Crystals that contain titanium: density and volume per atom

Listed below are the density and volume per atom of 16 crystals that contain titanium, as calculated in MACE 0.3.16 with MACE-MPA-0. The column for the mean atomic mass is derived from the formula of each crystal rather than from the calculations.

```
crystal      structure  mean atomic mass (u)  density (g/cm³)  volume per atom (Å³)
HfTi2             C2/m                    91             8.06                 18.82
BaSrTi2Se6      P4/mmm                    79             5.17                 25.52
Ti3MoGe4            R3                    66             6.89                 15.98
TiSiCO6             P2                    20             2.50                 13.58
TiTa2Nb2N5        C2/m                    67            10.34                 10.69
HfTiGe2O8        I-4m2                    42             6.09                 11.34
ZrTi3Si4          Pmm2                    43             4.61                 15.62
SrTiSnPbO6      P4/nmm                    56             7.05                 13.13
HfTi2O6             C2                    41             3.31                 20.62
CaHfTiSnO6       F-43m                    48             6.14                 13.01
ZrTi5CrN7         I4mm                    34             5.72                  9.97
TiMoC2            R-3m                    42             6.79                 10.26
TiNb2MnP2       Pmn2_1                    58             6.87                 14.12
TiCo4Ge          P-6m2                    59             8.27                 11.92
TiNbV2O8          Cmmm                    31             4.62                 11.11
Ti4Ni3PtSi4         Pm                    56             6.80                 13.73
```

As a general tendency, rather than a rule, the crystals with a higher density are also those with a higher mean atomic mass. SrTiSnPbO6 departs from this tendency: its density is higher than that of BaSrTi2Se6 (7.05 g/cm³ against 5.17 g/cm³), yet its mean atomic mass is lower (56 u against 79 u). It may appear surprising that BaSrTi2Se6 is less dense than SrTiSnPbO6, given that its atoms are heavier. The explanation is that they take up more room (25.52 Å³ per atom against 13.13 Å³). As density is mean atomic mass over volume per atom, this is sufficient to account for the difference. Another case of this kind concerns ZrTi5CrN7 and ZrTi3Si4. Of the two, ZrTi5CrN7 has the higher density, 5.72 g/cm³ as opposed to 4.61 g/cm³, whereas its mean atomic mass is lower: 34 u against 43 u for ZrTi3Si4. The volume per atom of ZrTi3Si4 is 15.62 Å³, compared with 9.97 Å³ for ZrTi5CrN7. This alone explains why ZrTi3Si4 is the less dense of the two despite its heavier atoms, since density is obtained by dividing the mean atomic mass by the volume per atom.